**Computed band gaps of selected crystals that contain iodine**

The table lists the band gaps of 10 crystals that contain iodine, calculated with LDA in PySCF 2.15.1. The calculations used crystal structures that had been relaxed with PBE+D3(BJ). The column of mean atomic masses follows from the formulas and requires no calculation of the crystals.

\begin{tabular}{lrrr}
\hline
crystal & structure & mean atomic mass (u) & band gap (eV) \\
\hline
BiI3 & R-3 & 147.4 & 2.25 \\
BiI3 & P-31m & 147.4 & 1.96 \\
SbI3 & R-3 & 125.6 & 1.93 \\
CuI & P3m1 & 95.2 & 1.44 \\
AuI & P4\_2/ncm & 161.9 & 1.14 \\
CuI & wurtzite & 95.2 & 1.10 \\
W4As3Te2I3 & Pm & 133.0 & 0.00 \\
CuI & rock salt & 95.2 & 0.00 \\
BiI & P6\_3/mmc & 167.9 & 0.00 \\
RhAsI & P3m1 & 101.6 & 0.00 \\
\hline
\end{tabular}

Within this table, the mean atomic mass cannot be inferred from the band gap. The two show no clear trend.